Young's modulus, elastic constant C12, elastic constant C13 and elastic constant C33 of crystals of space group I4/m

The table below gives Young's modulus, elastic constant C12, elastic constant C13 and elastic constant C33 for 12 crystals of space group I4/m, calculated with r2SCAN using the unnamed plane-wave code.

```
crystal    Young's modulus (GPa)  C12 (GPa)  C13 (GPa)  C33 (GPa)
Zr4HfO10                   305.5     162.65      104.2      571.0
ThAl4C4                    279.0      92.27       77.1      400.2
YSc4N5                     368.1      98.36      103.5      386.0
ThIn4C4                    133.9     103.86       52.6      301.0
Cu4W                       101.6     166.75      160.6      270.8
Hf5Se4                     129.1      61.35       73.9      172.4
Ti5Se4                     115.5      88.91       50.7      167.2
TaAg4                       98.3     110.42      125.0      165.8
Zr5Se4                      91.0      67.08       60.8      149.9
Sr2LiRuO6                  101.8      48.56       80.6      125.1
Ba2AgSbO6                  115.1      83.40       83.1      122.9
Sn4S5                       57.8      27.11       30.2      107.0
```

YSc4N5 has the highest Young's modulus in the table, at 368.1 GPa. The lowest Young's modulus belongs to Sn4S5, at 57.8 GPa. As a rule, the Young's modulus is higher where the elastic constant C33 is higher. This is a tendency, not a strict law. TaAg4 and Ba2AgSbO6 are an example where the tendency fails: the elastic constant C33 of TaAg4 is higher (165.8 GPa against 122.9 GPa), and still its Young's modulus, 98.3 GPa, is lower than the 115.1 GPa found for Ba2AgSbO6. Moving one element down a group of the periodic table gives Ti5Se4 115.5 GPa, Zr5Se4 91.0 GPa, Hf5Se4 129.1 GPa. Here the Young's modulus shows no steady trend.